### The distance to the site's neighbours and density of states near the Fermi level of point defects in crystals that contain sulfur

The table lists the calculated distance to the site's neighbours and density of states near the Fermi level of 9 point defects in crystals that contain sulfur, obtained at the rVV10 level with the unnamed plane-wave code.

```
crystal	crystal structure	defect	mean distance to neighbours (Å)	DOS within 0.4 eV of the Fermi level (states/eV per atom)
NbSnSeS3	Cm	N-doped, cell of 36 atoms	1.837	0.245
TaWMoS6	P3m1	Te-doped, cell of 36 atoms	2.751	0.261
Hf3Te2S4	P3m1	Nb-doped, cell of 36 atoms	2.560	0.318
NbWS4	P-6m2	Ta-doped, cell of 24 atoms	2.478	0.358
TiS2	CdI2 type	Nb-doped, cell of 27 atoms	2.479	0.368
Ta2W2TeS7	P3m1	Nb-doped, cell of 48 atoms	2.629	0.499
NbWSe2S2	Pm	12.5% P	2.462	0.547
TaS2	R3m	25% Nb	2.506	0.556
NbSbS4	P-6m2	11.1% Ge	2.530	0.590
```

Among these crystals, NbSbS4 with 11.1% Ge had the highest density of states near the Fermi level, at 0.590 states/eV per atom, and N-doped NbSnSeS3 the lowest, at 0.245 states/eV per atom. Knowing the density of states near the Fermi level of a crystal here said little about its distance to the site's neighbours.